We calculated the band gaps of 13 crystals of space group P3m1 that contain oxygen. The method was HSE06. The calculations ran in VASP. These calculations start from structures relaxed with r2SCAN. Note the difference between the columns. The mean atomic mass follows from the formula, not from the calculations.

```
crystal    band gap (eV)  mean atomic mass (u)
Zn5CuO6            0.000                    41
Zn5CdO6            1.669                    45
CaZn5O6            2.448                    39
LaAlO3             3.632                    43
TiSn3O8            4.163                    44
ZrHfSnO6           4.173                    54
La2YSc3O9          4.617                    43
LaScO3             5.156                    46
Y3ScO6             5.372                    41
LaYO3              5.551                    55
LaLuO3             5.663                    72
TiSi3O8            5.957                    22
TiSi2GeO8          6.167                    25
```

The mean atomic mass does not tell us much about the band gap here. Group the crystals by whether they contain zinc. There are 3 that do, with a mean band gap of 1.372 eV. The others have a mean band gap of 5.045 eV.